Calculations with PBEsol in Quantum ESPRESSO gave the electron affinity and minimum direct gap of 9 films with (11-20) faces, which are listed in the table.

```json
[
  {"crystal": "MgZnTe2(11-20)", "crystal structure": "P3m1", "film": "8.8 Å", "electron affinity (eV)": 3.4, "minimum direct gap (eV)": 2.25},
  {"crystal": "La2SO2(11-20)", "crystal structure": "P-3m1", "film": "8.0 Å", "electron affinity (eV)": 1.7, "minimum direct gap (eV)": 2.68},
  {"crystal": "InAgO2(11-20)", "crystal structure": "R-3m", "film": "6.6 Å", "electron affinity (eV)": 4.7, "minimum direct gap (eV)": 0.54},
  {"crystal": "Ga3AsP2(11-20)", "crystal structure": "P3m1", "film": "7.8 Å", "electron affinity (eV)": 4.2, "minimum direct gap (eV)": 1.47},
  {"crystal": "Mg3Te2S(11-20)", "crystal structure": "P3m1", "film": "4.4 Å", "electron affinity (eV)": 3.1, "minimum direct gap (eV)": 2.66},
  {"crystal": "HgCdTe2(11-20)", "crystal structure": "R3m", "film": "4.6 Å", "electron affinity (eV)": 3.6, "minimum direct gap (eV)": 1.58},
  {"crystal": "Pb2SeS(11-20)", "crystal structure": "P3m1", "film": "5.0 Å", "electron affinity (eV)": 2.8, "minimum direct gap (eV)": 1.76},
  {"crystal": "Ga4AsPN2(11-20)", "crystal structure": "–", "film": "7 Å, P at the surface", "electron affinity (eV)": 4.5, "minimum direct gap (eV)": 0.65},
  {"crystal": "RbKCl2(11-20)", "crystal structure": "R-3m", "film": "4.5 Å", "electron affinity (eV)": 1.4, "minimum direct gap (eV)": 4.63}
]
```

In general, the electron affinity was smaller where the minimum direct gap was larger. Against this, MgZnTe2(11-20) had a larger minimum direct gap than Pb2SeS(11-20) (2.25 eV and 1.76 eV), while its electron affinity was larger (3.4 eV and 2.8 eV).